Using VASP with PBEsol, we computed density of states near the Fermi level and formation energy for 6 crystals of space group Pm. The values follow.

```
crystal     DOS within 0.2 eV of the Fermi level (states/eV per atom)  formation energy (eV/atom)
SiC                                                              0.23                       0.636
NiPdIr2Si4                                                       0.26                      −0.676
NbW2CN2                                                          0.34                      −0.520
Co2IrRuSi4                                                       0.37                      −0.648
Zr2NbCN2                                                         0.54                      −1.070
MgCdCu2O4                                                        0.67                      −1.099
```

Values of formation energy run from −1.099 eV/atom (MgCdCu2O4) up to 0.636 eV/atom (SiC). Crystals whose formation energy is higher tend to have a lower density of states near the Fermi level. An exception: NbW2CN2 has the higher formation energy (−0.520 eV/atom against −0.676 eV/atom for NiPdIr2Si4) but a higher density of states near the Fermi level (0.34 states/eV per atom against 0.26 states/eV per atom). Averaged over the 3 crystals that contain silicon, the formation energy is −0.229 eV/atom. For the rest it is −0.896 eV/atom.